Below you will find 9 crystals of space group P3m1. Their minimum direct gap and effective electron mass were computed with PBE in FLEUR. The geometries come from an earlier relaxation with PBEsol.

\begin{tabular}{lrr}
\hline
crystal & minimum direct gap (eV) & electron mass (mₑ) \\
\hline
LaScO3 & 3.8 & 1.05 \\
LuAl3N4 & 3.0 & 0.31 \\
MgZn2S3 & 2.4 & 0.20 \\
CaMgZnO3 & 1.9 & 0.30 \\
MgZnGeO3 & 1.1 & 0.77 \\
CdSiCS & 0.9 & 0.32 \\
Si3Ge & 0.7 & 0.28 \\
Zn3TeS2 & 0.3 & 0.13 \\
MgHgTe2 & 0.3 & 0.04 \\
\hline
\end{tabular}

If you compare pairs of crystals, the one with the larger minimum direct gap mostly also has the larger effective electron mass. The tendency does not hold for MgZn2S3 and CdSiCS. The minimum direct gap of MgZn2S3 is 2.4 eV and that of CdSiCS is 0.9 eV, but the effective electron mass of MgZn2S3 (0.20 mₑ) is smaller than that of CdSiCS (0.32 mₑ).